# Results for crystals that contain iodine: band gap, mean nearest-neighbour distance and density

The band gap, mean nearest-neighbour distance and density of 10 crystals that contain iodine were computed at the PBEsol level with VASP. The table below gives the results. Mean atomic masses were taken from the chemical formulas, not from the calculations.

| crystal | structure | band gap (eV) | mean nearest-neighbour distance (Å) | density (g/cm³) | mean atomic mass (u) |
|---|---|---|---|---|---|
| Na4H3I | Pm-3m | 2.8 | 2.8127 | 2.07 | 28 |
| Li3ICl2 | I4/mmm | 4.5 | 2.4951 | 3.03 | 36 |
| KNaI2 | P4/mmm | 3.4 | 3.3730 | 3.42 | 79 |
| Li2SnPbI6 | P4/mmm | 0.5 | 3.3133 | 3.93 | 110 |
| Rb2SnI3Br3 | Fmm2 | 0.2 | 2.9835 | 4.42 | 101 |
| CsRbZrI3Br3 | C2 | 1.8 | 2.9200 | 4.45 | 103 |
| RbCdI3 | P6_3mc | 1.8 | 3.1862 | 4.73 | 116 |
| Cs2PdI6 | I4/mmm | 0.2 | 2.9699 | 5.34 | 126 |
| Zn2AsI | R-3m | 0.0 | 2.6840 | 6.40 | 83 |
| AuHgTeI | Pmma | 0.2 | 2.7655 | 8.42 | 163 |

Across the table, the density ranged from 2.07 g/cm³ for Na4H3I to 8.42 g/cm³ for AuHgTeI. Where the band gap was larger, the density was usually lower. RbCdI3 (band gap 1.8 eV, density 4.73 g/cm³) and Rb2SnI3Br3 (band gap 0.2 eV, density 4.42 g/cm³) did not fit: the crystal with the larger band gap had the higher density.